This table contains calculated values of the linear thermal expansion coefficient at 300 K, lattice parameter c and elastic constant C13 for 15 crystals of the WC type. The calculations were made with PET-OMAD-S in UPET.

| crystal | linear thermal expansion at 300 K (×10⁻⁶/K) | c (Å) | C13 (GPa) |
|---|---|---|---|
| NbN | 5.48 | 2.8592 | 155.7 |
| TaC | 6.61 | 2.8601 | 172.7 |
| WN | 6.27 | 2.8809 | 287.2 |
| MoP | 6.39 | 3.2016 | 185.7 |
| NbP | 7.35 | 3.3525 | 144.5 |
| TiSe | 10.23 | 3.3639 | 81.0 |
| NbAs | 8.62 | 3.4920 | 132.3 |
| WSi | 10.83 | 3.5497 | 229.8 |
| HfSe | 8.17 | 3.6027 | 96.1 |
| ZrSe | 8.47 | 3.6051 | 91.7 |
| MgPt | 12.45 | 4.1613 | 115.0 |
| LiPt | 8.17 | 4.2036 | 45.4 |
| CuPt | 12.95 | 4.2773 | 120.5 |
| CuRu | 8.87 | 4.3049 | 134.0 |
| CdPt | 12.46 | 4.5112 | 129.4 |

A linear thermal expansion coefficient at 300 K of 12.95 ×10⁻⁶/K is calculated for CuPt, the largest value in the table. The smallest, 5.48 ×10⁻⁶/K, belongs to NbN. The linear thermal expansion coefficient at 300 K mostly increases along with the lattice parameter c.

An exception is LiPt: its lattice parameter c is larger than that of TiSe (4.2036 Å against 3.3639 Å), yet its linear thermal expansion coefficient at 300 K is smaller (8.17 ×10⁻⁶/K against 10.23 ×10⁻⁶/K). The series TiSe 10.23 ×10⁻⁶/K, ZrSe 8.47 ×10⁻⁶/K, HfSe 8.17 ×10⁻⁶/K follows one element down its group, and the linear thermal expansion coefficient at 300 K is lower at each step. The lattice parameter c of CuPt (4.2773 Å) is close to that of CuRu (4.3049 Å), while the linear thermal expansion coefficient at 300 K differs markedly: 12.95 ×10⁻⁶/K against 8.87 ×10⁻⁶/K. The mean linear thermal expansion coefficient at 300 K is 11.51 ×10⁻⁶/K for the 4 crystals that contain platinum and 7.94 ×10⁻⁶/K for all others in the table.